For 15 films that contain mercury, ionisation energy, electron affinity and minimum direct gap were calculated with VASP 6.6.1 at the HSE06 level, and the results are collected below. Relaxation of the structures had been done with r2SCAN before this step.

```
crystal            crystal structure    film  ionisation energy (eV)  electron affinity (eV)  minimum direct gap (eV)
HgS(110)                 zinc blende  16.6 Å                    6.06                    4.99                    1.068
ZnHgS2(10-10)                 P6_3mc  10.2 Å                    6.04                    4.39                    1.657
ZnHgSe2(11-20)                  P3m1   6.2 Å                    6.27                    3.92                    2.356
BeCdHgSe3(11-20)                P3m1   8.1 Å                    6.23                    4.03                    2.200
Hg5TeSe4(100)                  I-4m2   8.8 Å                    5.64                    4.45                    1.190
Cd2HgTe2Se(11-20)               P3m1   4.5 Å                    5.86                    3.50                    2.360
ZnHg2Te3(010)                   Imm2  13.8 Å                    5.40                    4.12                    1.283
HgCdTe2(11-20)                   R3m   9.4 Å                    5.56                    3.95                    1.617
ZnHgSeS(11-20)                   R3m   6.0 Å                    6.26                    3.96                    2.302
HgTe(110)                zinc blende  13.8 Å                    5.30                    4.37                    0.923
GaHgSbTe(11-20)                  R3m   4.4 Å                    5.47                    3.63                    2.176
CdHg4S5(100)                    Imm2   6.2 Å                    6.19                    4.30                    1.887
ZnHgTeSe(11-20)                  R3m   8.6 Å                    5.74                    3.90                    1.847
Zn4HgTe5(11-20)                  R3m   8.7 Å                    5.65                    3.49                    2.163
CdHgSeS(11-20)                  P3m1   8.5 Å                    6.31                    4.24                    2.071
```

Ranked by minimum direct gap, Cd2HgTe2Se(11-20) stands at the top with 2.360 eV and HgTe(110) at the bottom with 0.923 eV. Looking across the table, minimum direct gap tends to fall as electron affinity rises, although the trend is not strict. The trend does not hold for ZnHgSe2(11-20) and Zn4HgTe5(11-20). Although ZnHgSe2(11-20) has the larger electron affinity (3.92 eV against 3.49 eV), its minimum direct gap is larger: 2.356 eV against 2.163 eV.